# Computed density, lattice parameter a and formation energy for crystals of space group Pmm2 that contain arsenic

The density, lattice parameter a and formation energy shown here for 12 crystals of space group Pmm2 that contain arsenic come from SevenNet-0 calculations run in SevenNet. The mean atomic mass column comes straight from the chemical formula, not from the calculations. Whether every one of these crystals can be made is not something these calculations show. A few exist only on paper.

| crystal | density (g/cm³) | a (Å) | formation energy (eV/atom) | mean atomic mass (u) |
|---|---|---|---|---|
| ScAlAsP | 2.984 | 3.952 | −0.709 | 44.46 |
| Al3BAs2P2 | 3.243 | 3.713 | −0.337 | 37.94 |
| Al5GaAs6 | 3.844 | 4.054 | −0.476 | 54.51 |
| AlInAsP | 4.151 | 4.095 | −0.391 | 61.92 |
| Al3BSb2As2 | 4.312 | 3.926 | −0.085 | 60.64 |
| Al2In2SbAs2P | 4.497 | 4.227 | −0.303 | 73.27 |
| AlInSbAs | 4.740 | 4.267 | −0.245 | 84.62 |
| AlGa3Sb2As2 | 4.887 | 4.194 | −0.253 | 78.69 |
| Ga2In2SbAsP2 | 4.941 | 4.109 | −0.224 | 78.46 |
| Lu2Ga2SbAsP2 | 5.583 | 3.987 | −0.505 | 93.50 |
| AlCd3Ni3As | 7.988 | 3.614 | −0.042 | 76.90 |
| Ta3Nb3As2P4 | 9.051 | 3.403 | −0.794 | 91.28 |

The density and the mean atomic mass mostly move together, so a higher density usually means a higher mean atomic mass. AlCd3Ni3As doesn't follow this tendency: its density is higher than that of AlInSbAs (7.988 g/cm³ against 4.740 g/cm³), yet its mean atomic mass is lower (76.90 u against 84.62 u). AlInSbAs has the heavier atoms but is still the less dense of the two. Its atoms take up more room, at 29.6 Å³ each compared with 16.0 Å³ for AlCd3Ni3As. Because density is mean atomic mass divided by volume per atom, that is enough to put AlInSbAs behind. For the 9 crystals that contain aluminium, the mean density comes to 4.516 g/cm³. The remaining crystals average 6.525 g/cm³.